# Calculated distance to the site's neighbours and change in volume per atom of antimony-doped crystals

The table below lists the distance to the site's neighbours and change in volume per atom of 16 antimony-doped crystals, as calculated with PBEsol in Quantum ESPRESSO.

```
crystal     crystal structure                      defect  mean distance to neighbours (Å)  change in volume (%)
TiSiC2                 P6_3mc  Sb-doped, cell of 32 atoms                             2.10                 1.396
La4Se3O4                 Amm2  Sb-doped, cell of 33 atoms                             3.34                 1.145
Cd3Se2S                  P3m1  Sb-doped, cell of 36 atoms                             2.81                 1.372
Hf3Ru3As2P                P-6  Sb-doped, cell of 27 atoms                             2.69                 1.808
Si3Ge                     R3m  Sb-doped, cell of 28 atoms                             2.57                 1.279
TiZn2O4                P4_322  Sb-doped, cell of 28 atoms                             2.23                 3.944
SiO2                     Fddd  Sb-doped, cell of 36 atoms                             1.97                 2.643
ZnCd3Se4                P-43m  Sb-doped, cell of 32 atoms                             2.68                 1.165
Mg2Ge            antifluorite  Sb-doped, cell of 24 atoms                             2.93                 2.301
Pb2SeS                 P4/nmm  Sb-doped, cell of 32 atoms                             3.07                 0.866
Be3CdSe3S                 R3m  Sb-doped, cell of 32 atoms                             2.41                 2.521
BaRuO3               P6_3/mmc  Sb-doped, cell of 40 atoms                             2.01                 2.035
ZnCd2S3                  P3m1  Sb-doped, cell of 24 atoms                             2.71                 2.362
CoAsS                   P2_13  Sb-doped, cell of 24 atoms                             2.43                 2.030
Ca6GeSnO2               Fm-3m  Sb-doped, cell of 40 atoms                             3.40                 0.674
GeO2                 P4_12_12  Sb-doped, cell of 24 atoms                             1.99                 5.355
```

Crystals with a larger distance to the site's neighbours tended to have a smaller change in volume per atom. This tendency did not hold for Sb-doped Mg2Ge and Sb-doped Si3Ge. Although Sb-doped Mg2Ge had the larger distance to the site's neighbours (2.93 Å against 2.57 Å), its change in volume per atom of 2.301 % was larger than the 1.279 % of Sb-doped Si3Ge.